# Crystals of space group Cmm2 and their calculated bulk modulus, density, Poisson's ratio and Debye temperature

Using PET-OMAD-S in UPET 0.3.1, we obtain the bulk modulus, density, Poisson's ratio and Debye temperature of 10 crystals of space group Cmm2. The table below lists the results.

| crystal | bulk modulus (GPa) | density (g/cm³) | Poisson's ratio | elastic Debye temperature (K) |
|---|---|---|---|---|
| Li3NbTe2S2 | 10.0 | 2.9 | 0.3078 | 130.0 |
| BaAl2Ga2 | 50.4 | 4.9 | 0.2750 | 273.9 |
| Zn3CdTe2Se2 | 51.8 | 5.6 | 0.3176 | 218.2 |
| AlGa3Sb2As2 | 54.9 | 5.1 | 0.2529 | 282.9 |
| Si5Sn2Pb | 60.9 | 4.8 | 0.3074 | 268.7 |
| In2B2SbP3 | 79.0 | 5.1 | 0.3893 | 243.2 |
| Si5Sn2C | 87.3 | 4.0 | 0.2849 | 403.1 |
| Hf2WMoSi8 | 162.9 | 8.2 | 0.2532 | 464.3 |
| Nb2WMoSi8 | 181.7 | 6.9 | 0.2062 | 600.9 |
| TaWMo2 | 247.5 | 14.5 | 0.3414 | 327.0 |

In most cases, a crystal with a higher density also has a higher bulk modulus. Compared with Si5Sn2C, Zn3CdTe2Se2 has a higher density, 5.6 g/cm³ against 4.0 g/cm³, but a bulk modulus that is lower, 51.8 GPa against 87.3 GPa. The density is highest for TaWMo2, at 14.5 g/cm³, and lowest for Li3NbTe2S2, at 2.9 g/cm³.